**Survey of band gap and ionisation energy in films with (10-10) faces**

Each row gives the calculated band gap and ionisation energy for one of 13 films with (10-10) faces. The calculations used HSE06@PBE, run in GPAW 26.7.0. Prior to the calculations, each structure was relaxed using r2SCAN.

```
crystal,crystal structure,film,band gap (eV),ionisation energy (eV)
CsICl2(10-10),R-3m,3.6 Å,4.036,7.4
AlGa5N6(10-10),P31m,9.5 Å,3.272,6.7
CdS(10-10),wurtzite,7.1 Å,2.486,6.6
AlN(10-10),wurtzite,8.1 Å,3.844,6.5
ZnSe(10-10),P6_3mc,3.4 Å,3.168,6.5
CdSe(10-10),wurtzite,7.5 Å,2.099,6.3
MgTe(10-10),P6_422,6.5 Å,2.675,5.8
CdPbSeS(10-10),P6_3mc,10.7 Å,2.129,5.7
CdPbSe2(10-10),P6_3mc,11.0 Å,1.964,5.7
NaLaTe2(10-10),R-3m,7.9 Å,2.596,5.6
BP(10-10),wurtzite,8.3 Å,1.502,5.6
GaAs(10-10),wurtzite,6.9 Å,1.767,5.3
Mg3Se2S(10-10),P-3m1,6.6 Å,1.735,4.9
```

Of all entries, CsICl2(10-10) has the highest ionisation energy, at 7.4 eV. Mg3Se2S(10-10) has the lowest, at 4.9 eV. Crystals with a larger band gap tend to have a higher ionisation energy as well. An exception is NaLaTe2(10-10). With a larger band gap than CdSe(10-10) (2.596 eV and 2.099 eV), it has the lower ionisation energy (5.6 eV and 6.3 eV). Likewise, the band gap of MgTe(10-10) is larger than that of CdS(10-10) (2.675 eV against 2.486 eV), but its ionisation energy, at 5.8 eV, is lower than that of CdS(10-10) (6.6 eV).